# Calculated linear thermal expansion coefficient at 300 K, transverse speed of sound and Grüneisen parameter for crystals that contain sulfur

Quantum ESPRESSO 7.5 was used to calculate linear thermal expansion coefficient at 300 K, transverse speed of sound and Grüneisen parameter at the PBEsol level for 9 crystals that contain sulfur, and the table reports the values obtained.

| crystal | structure | linear thermal expansion at 300 K (×10⁻⁶/K) | transverse speed of sound (km/s) | Grüneisen parameter at 300 K |
|---|---|---|---|---|
| Cd2HgS3 | P3m1 | 3 | 1.708 | 0.320 |
| PdS | P4_2/mmc | 4 | 1.791 | 0.581 |
| ZnCdSeS | R3m | 6 | 2.071 | 0.685 |
| ZnCd3S4 | P-43m | 5 | 2.085 | 0.559 |
| Y4Se3S | Pm-3m | 13 | 2.542 | 1.994 |
| HfS | WC type | 7 | 3.127 | 1.501 |
| Hf2SiGeS2 | P-4m2 | 8 | 3.328 | 1.585 |
| Li2S | antifluorite | 22 | 4.464 | 1.222 |
| FeS2 | Pnnm | 7 | 5.231 | 1.432 |

The data show a tendency for a larger Grüneisen parameter to go with a larger linear thermal expansion coefficient at 300 K. HfS and Li2S deviate from this tendency. HfS has the larger Grüneisen parameter of the two (1.501 against 1.222), yet its linear thermal expansion coefficient at 300 K is smaller than that of Li2S (7 ×10⁻⁶/K against 22 ×10⁻⁶/K).